Listed are 9 crystals of 5 elements with their band gap and formation energy, as calculated with PBEsol in GPAW. The column for mean atomic mass reflects the formula alone, not the calculations.

| crystal | structure | mean atomic mass (u) | band gap (eV) | formation energy (eV/atom) |
|---|---|---|---|---|
| HfTiSiGeO8 | I-4m2 | 37.92 | 1.09 | -2.47 |
| NaScHfTiO6 | F-43m | 39.03 | 1.15 | -2.74 |
| ZrHfTiSiO8 | Imm2 | 39.47 | 2.24 | -3.11 |
| ZrHfTiSiO8 | P2 | 39.47 | 2.66 | -3.12 |
| Rb2NaTi2AgO6 | C2 | 41.13 | 2.35 | -2.22 |
| Nb4ZnAl6Ag2Si3 | Pmm2 | 56.18 | 0.00 | -0.32 |
| VNi2Pd3Si2Ge | Pm | 68.49 | 0.00 | -0.47 |
| Zn4AlGaAg2Se8 | Amm2 | 75.36 | 0.84 | -0.57 |
| Cs2CdPbBr3Cl3 | R-3m | 93.15 | 1.93 | -1.48 |

A higher formation energy tends to go with a smaller band gap. Although the formation energy of Rb2NaTi2AgO6 is higher than that of NaScHfTiO6 (-2.22 eV/atom against -2.74 eV/atom), its band gap is larger (2.35 eV against 1.15 eV).